## Minimum direct gap, density and mean nearest-neighbour distance of crystals that contain calcium

We calculated the minimum direct gap, density and mean nearest-neighbour distance of 17 crystals that contain calcium with PBE, running the calculations in Quantum ESPRESSO. The table gathers the results.

```
crystal      structure  minimum direct gap (eV)  density (g/cm³)  mean nearest-neighbour distance (Å)
Ca3PI3           Pm-3m                     1.34             3.71                               3.0992
CaCl2           rutile                     5.33             2.11                               2.7566
SrCaO2          P4/mmm                     3.37             4.16                               2.5138
Ca2HN            P-3m1                     1.86             2.41                               2.4739
Ca4ZnO5           I4/m                     3.11             3.82                               2.3064
CaF2            rutile                     6.76             2.64                               2.2743
Ba7CaHf8O24      Pm-3m                     3.68             7.89                               2.2690
CaMg2N2          P-3m1                     2.03             2.90                               2.2277
BaCaZr2O6         Cmmm                     3.34             5.26                               2.2159
CaGaSnH           P3m1                     0.72             4.61                               2.1671
BaCaTi2O6        Fm-3m                     1.82             4.93                               2.1444
CaMgPt3O8          R3m                     1.42             7.76                               2.0712
SrCaTi2O6         P4mm                     2.48             4.34                               2.0210
BaCaTi2O6         I4mm                     2.14             4.60                               2.0137
CaWO4         I4_1/amd                     4.36             5.11                               1.8944
CaMoO4        I4_1/amd                     3.75             3.60                               1.8798
CaMgFeH6         F-43m                     1.62             2.76                               1.7590
```

For minimum direct gap and density, this table shows no clear relation. For Ba7CaHf8O24, the minimum direct gap is 3.68 eV and the density is 7.89 g/cm³. For CaMoO4, the minimum direct gap is 3.75 eV, close to that of Ba7CaHf8O24, but the density is 3.60 g/cm³. Keep in mind that PBE tends to give volumes a little larger than measured, which makes the densities slightly too low.